The table gives mean nearest-neighbour distance, surface energy and work function for 10 films that contain hafnium, calculated with PBEsol in VASP.

| crystal | crystal structure | film | mean nearest-neighbour distance (Å) | surface energy (J/m²) | work function (eV) |
|---|---|---|---|---|---|
| Hf2P2S(11-20) | P-3m1 | 7.5 Å | 2.42 | 0.739 | 4.301 |
| Hf2CN(110) | P4/mmm | 6.8 Å | 2.22 | 1.839 | 2.902 |
| Hf2VRh(110) | P4/mmm | 4.5 Å | 2.57 | 1.948 | 3.899 |
| HfSi(010) | Pnma | 9.4 Å | 2.53 | 2.104 | 3.639 |
| Hf2Ni3Si4(110) | Cmce | 9.6 Å | 2.37 | 2.188 | 4.506 |
| HfPdSi(001) | Pnma | 7.5 Å | 2.54 | 2.609 | 4.005 |
| Zr2HfN3(10-10) | P-3m1 | 11.1 Å | 2.16 | 2.785 | 3.834 |
| Zr2Hf2CN3(11-20) | P-3m1 | 6.3 Å | 2.14 | 2.996 | 3.709 |
| Hf4CN3(010) | C2/m | 8.0 Å | 2.16 | 3.304 | 3.355 |
| HfTa4C5(100) | C2/m | 4.6 Å | 2.04 | 4.149 | 4.524 |

Of all entries, Hf2VRh(110) has the largest mean nearest-neighbour distance (2.57 Å) and HfTa4C5(100) the smallest (2.04 Å). Mean nearest-neighbour distance and surface energy tend to move in opposite directions in this table.

HfPdSi(001) and Hf2CN(110) go against this tendency. The mean nearest-neighbour distance of HfPdSi(001) is 2.54 Å and that of Hf2CN(110) is 2.22 Å, but the surface energy of HfPdSi(001), 2.609 J/m², is higher than that of Hf2CN(110), 1.839 J/m². The tendency likewise fails for Hf2VRh(110) against Hf2P2S(11-20): a larger mean nearest-neighbour distance (2.57 Å against 2.42 Å) goes with a higher surface energy (1.948 J/m² against 0.739 J/m²).